### Calculated minimum direct gaps for crystals that contain zinc

Using GPAW 26.7.0 with HSE06@PBE, we calculated the minimum direct gaps of 13 crystals that contain zinc. The table summarises these values. Before these calculations, the structures were relaxed with a different method, r2SCAN. We should keep in mind that the mean atomic mass comes from the formula alone, not from the calculations.

| crystal | structure | minimum direct gap (eV) | mean atomic mass (u) |
|---|---|---|---|
| Zn7HgTe7Se | Pm | 1.310 | 101.90 |
| ZnCd5Te6 | P31m | 1.459 | 116.09 |
| MgZnCd4Te6 | Cm | 1.644 | 108.74 |
| Zn2Pb2SeS3 | P3m1 | 1.912 | 90.04 |
| MgZn3Cd2O6 | Cm | 2.106 | 45.10 |
| ZnGa4CdSe8 | C2 | 2.292 | 77.75 |
| Zn4CdS5 | P3m1 | 2.479 | 53.42 |
| Zn2GaIn3O8 | R-3m | 3.006 | 48.07 |
| CaZnO2 | R3m | 3.255 | 34.36 |
| MgZn4S5 | Imm2 | 3.480 | 44.61 |
| K4ZnHgCl8 | Pm | 4.459 | 50.43 |
| CaZnO2 | I4_1/amd | 4.525 | 34.36 |
| ZnF2 | Pbcn | 6.185 | 34.46 |

There is a general tendency for the minimum direct gap to be smaller in crystals whose mean atomic mass is higher. Not every pair follows this. Although Zn4CdS5 has a higher mean atomic mass than MgZn3Cd2O6 (53.42 u against 45.10 u), its minimum direct gap is larger (2.479 eV against 2.106 eV).